## Calculated elastic constant C11 and bulk modulus for crystals that contain mercury

This entry collects elastic constant C11 and bulk modulus for 8 crystals that contain mercury. None of the values is measured: I calculated all of them in VASP with r2SCAN+D3(BJ).

```
crystal          C11 (GPa)  bulk modulus (GPa)
HgI (I4/mmm)         15.79                19.8
HgBr (I4/mmm)        19.96                23.1
HgCl (I4/mmm)        22.61                24.9
HgCdTe2 (P-4m2)      66.01                42.9
HgCdSe2 (P-4m2)      77.55                53.3
HgF (I4/mmm)         51.27                55.5
Hg2SeS (P-4m2)       80.51                56.8
CdHgS2 (P-4m2)       88.94                62.2
```

I see a general tendency for the elastic constant C11 to be higher in crystals whose bulk modulus is higher. The elastic constant C11 of HgF is lower than that of HgCdTe2 (51.27 GPa against 66.01 GPa), even though HgF has the higher bulk modulus (55.5 GPa against 42.9 GPa). The highest elastic constant C11 in the table belongs to CdHgS2 (88.94 GPa), the lowest to HgI (15.79 GPa). Averaged over the 3 crystals that contain cadmium, the elastic constant C11 comes to 77.50 GPa, against 38.03 GPa for the rest.